**Table of minimum direct gap, electron affinity and ionisation energy for films that contain yttrium**

The table covers 17 films that contain yttrium. For each one it lists the minimum direct gap, electron affinity and ionisation energy, as calculated in GPAW with HSE06@PBE. The crystal structures were relaxed beforehand with a different method, r2SCAN.

```
crystal	crystal structure	film	minimum direct gap (eV)	electron affinity (eV)	ionisation energy (eV)
YOF(100)	P4/nmm	3.8 Å	6.016	1.272	6.899
YClO(100)	P4/nmm	9.7 Å	5.998	1.330	7.058
YAsO4(001)	I4_1/a	8.4 Å	5.824	2.891	8.678
Y2Si2O7(010)	P2_1/c	5.4 Å	5.426	2.016	7.423
Y2HfO5(001)	Cmcm	16.1 Å	4.647	1.076	5.599
LuYO3(11-20)	P3m1	3.6 Å	4.533	1.719	5.984
RbYS2(11-20)	R-3m	4.1 Å	4.021	1.854	5.875
Ba2YNbO6(110)	Fm-3m	12.0 Å	3.914	2.467	6.382
LaYO3(10-10)	R32	5.2 Å	3.700	1.513	5.209
YTlS2(11-20)	R-3m	4.0 Å	3.366	2.660	6.026
KYS2(11-20)	R-3m	6.1 Å	3.045	1.912	4.957
CsYHgSe3(110)	Cmcm	4.1 Å	2.931	2.628	5.425
NaYS2(11-20)	R-3m	5.9 Å	2.886	2.303	5.189
YTeCl(11-20)	P6_3mc	6.4 Å	2.602	2.828	5.431
YGaIn2N4(010)	Cm	5.4 Å	1.507	3.718	5.220
YN(001)	rock salt	12.3 Å	1.356	2.575	3.930
YAl2N3(100)	P2_1/m	11.1 Å	0.754	2.837	3.567
```

The minimum direct gap runs from 0.754 eV for YAl2N3(100) up to 6.016 eV for YOF(100). In most cases, going to a crystal with a larger minimum direct gap also brings a higher ionisation energy. Y2HfO5(001) and Ba2YNbO6(110) run against this: Y2HfO5(001) has the larger minimum direct gap (4.647 eV against 3.914 eV), yet its ionisation energy is lower (5.599 eV against 6.382 eV). Here is a further case. Compare LaYO3(10-10), whose minimum direct gap is 3.700 eV, with YTeCl(11-20), whose minimum direct gap is 2.602 eV. Although LaYO3(10-10) has the larger minimum direct gap, its ionisation energy of 5.209 eV is lower than the 5.431 eV found for YTeCl(11-20). The 3 crystals that contain nitrogen have a mean minimum direct gap of 1.206 eV. For the others the mean is 4.208 eV.